## Elastic constant C11 and Debye temperature of crystals of space group I-4 that contain tin

The table lists the elastic constant C11 and Debye temperature of 9 crystals of space group I-4 that contain tin, calculated with PET-OMat-S in UPET 0.3.1.

```
crystal      C11 (GPa)  elastic Debye temperature (K)
MgCu2SnTe4          56                         189.39
CdCuAgSnSe4         62                         189.51
Hg2GeSnAs4          71                         199.69
Na2BeSnS4           72                         278.64
BeAg2SnS4           82                         258.04
Cd2SiSnP4           94                         318.06
Si4Ge5Sn           119                         381.45
Si9Sn              142                         513.62
Si4SnC5            362                         881.13
```

No crystal in the table exceeds the Debye temperature of Si4SnC5, 881.13 K, and none falls below that of MgCu2SnTe4, 189.39 K. In general, the Debye temperature increases with the elastic constant C11, though not in every case. The trend does not always hold. BeAg2SnS4 has a higher elastic constant C11 than Na2BeSnS4 (82 GPa against 72 GPa), yet its Debye temperature is lower: 258.04 K compared with 278.64 K. Calculations of this kind do not show whether all of these crystals can be made. Some exist only on paper.